The following table gives calculated values for 7 sheets that contain selenium: the density of states near the Fermi level, energy above the bulk and mean nearest-neighbour distance, obtained with PBE+D3(BJ) in VASP 6.6.1.

| crystal | form | DOS within 0.2 eV of the Fermi level (states/eV per atom) | energy above the bulk (J/m²) | mean nearest-neighbour distance (Å) |
|---|---|---|---|---|
| NiSe | 4 layers | 1.2 | 0.878 | 2.3535 |
| MnFeTeSe | single layer | 0.6 | 0.634 | 2.4358 |
| TaBiSe4 | 2 layers | 0.3 | 0.447 | 2.6301 |
| Ta2SnSe6 | 2 layers | 0.3 | 0.530 | 2.6368 |
| HfSnSe4 | single layer | 0.2 | 0.380 | 2.6907 |
| WMo3Te7Se | 2 layers | 0.3 | 0.587 | 2.7086 |
| HfSnTeSe3 | single layer | 0.2 | 0.371 | 2.7186 |

No crystal in the table has an energy above the bulk above that of NiSe, which is 0.878 J/m², and none has one below that of HfSnTeSe3, which is 0.371 J/m². There is a general trend in the table. When the energy above the bulk is higher, the density of states near the Fermi level is in most cases higher as well. The 3 crystals that contain tin have a mean energy above the bulk of 0.427 J/m². For the others, the mean is 0.636 J/m².